Maximum atomic spin moment and degree of spin polarisation near the Fermi level of crystals that contain cobalt

This table lists the maximum atomic spin moment and degree of spin polarisation near the Fermi level of 9 crystals that contain cobalt, calculated with r2SCAN in GPAW.

```
crystal,max. spin moment of an atom (μB),degree of spin polarisation (%)
Co2Ni (CdI2 type),1.93,69.99
CoRu3 (Pmm2),1.44,1.19
MnCo (CsCl type),2.99,87.10
Co2RuSi (Heusler),1.70,27.43
Co5IrWMo (Amm2),1.17,13.17
InCoNiCu (F-43m),1.77,44.37
LuInCo2 (Pmma),1.87,35.82
FeCoB (Fmmm),2.44,58.06
MnCo2Se4 (C2/m),4.04,98.33
```

As a tendency, the maximum atomic spin moment is larger for crystals whose degree of spin polarisation near the Fermi level is higher. The tendency does not hold for Co2Ni and FeCoB. Although the degree of spin polarisation near the Fermi level of Co2Ni is higher (69.99 % compared with 58.06 %), its maximum atomic spin moment, 1.93 μB, is smaller than that of FeCoB, 2.44 μB. The maximum atomic spin moment ranges from 1.17 μB for Co5IrWMo to 4.04 μB for MnCo2Se4.